## Table of entropy at 298 K, Poisson's ratio, mean nearest-neighbour distance and elastic constant C44 for crystals of the Cu3Au type

For 8 crystals of the Cu3Au type I computed entropy at 298 K, Poisson's ratio, mean nearest-neighbour distance and elastic constant C44 at the PBEsol level in VASP. The table gives the values.

```
crystal  entropy at 298 K (J/(K·mol of atoms))  Poisson's ratio  mean nearest-neighbour distance (Å)  C44 (GPa)
InAg3                                     44.8            0.380                                2.927         46
Ag3Sn                                     46.1            0.379                                2.950         33
ZrHg3                                     49.9            0.359                                3.090         50
ZnPt3                                     40.2            0.350                                2.740        112
Ni3Ge                                     28.9            0.303                                2.493        121
PdRh3                                     32.7            0.294                                2.689        162
YIn3                                      44.2            0.291                                3.230         32
PtRu3                                     31.9            0.241                                2.686        255
```

I find the highest Poisson's ratio for InAg3 (0.380) and the lowest for PtRu3 (0.241). On the whole, a higher Poisson's ratio goes with a higher entropy at 298 K in this table. This does not hold for InAg3 and ZrHg3. Although InAg3 has the higher Poisson's ratio (0.380 against 0.359), its entropy at 298 K of 44.8 J/(K·mol of atoms) is lower than that of ZrHg3, 49.9 J/(K·mol of atoms).